For 9 crystals that contain palladium, the bulk modulus, Poisson's ratio, Young's modulus and Debye temperature were calculated with PET-OMat-S using UPET 0.3.1. The results are given below.

| crystal | structure | bulk modulus (GPa) | Poisson's ratio | Young's modulus (GPa) | elastic Debye temperature (K) |
|---|---|---|---|---|---|
| Au3Pd | Cu3Au type | 143 | 0.424 | 65.38 | 153.0 |
| Lu2Pd2Sn | P4/mbm | 91 | 0.323 | 97.25 | 223.4 |
| Pd2Pt7 | P-31m | 227 | 0.416 | 114.48 | 198.8 |
| Pd3Pt2IrGe3 | Pm | 170 | 0.384 | 118.40 | 242.0 |
| Pd2PtRuSi4 | Pm | 159 | 0.334 | 158.54 | 355.2 |
| CoNiPd2Pt2 | P4mm | 182 | 0.318 | 198.92 | 318.3 |
| Co2Ni2Pd3Pt | Amm2 | 160 | 0.286 | 206.14 | 366.6 |
| CoNi2PdPt | Pm | 195 | 0.310 | 222.33 | 373.1 |
| Pd2Ir7 | P-31m | 286 | 0.283 | 372.49 | 368.8 |

Where the Young's modulus is higher, the Debye temperature is usually higher as well. The tendency does not hold for Pd2Pt7 and Lu2Pd2Sn. Although Pd2Pt7 has the higher Young's modulus, 114.48 GPa compared with 97.25 GPa, its Debye temperature of 198.8 K is lower than the 223.4 K of Lu2Pd2Sn.

Whether every crystal listed here can be synthesized is not shown by calculations of this kind. Some are known only as hypothetical structures.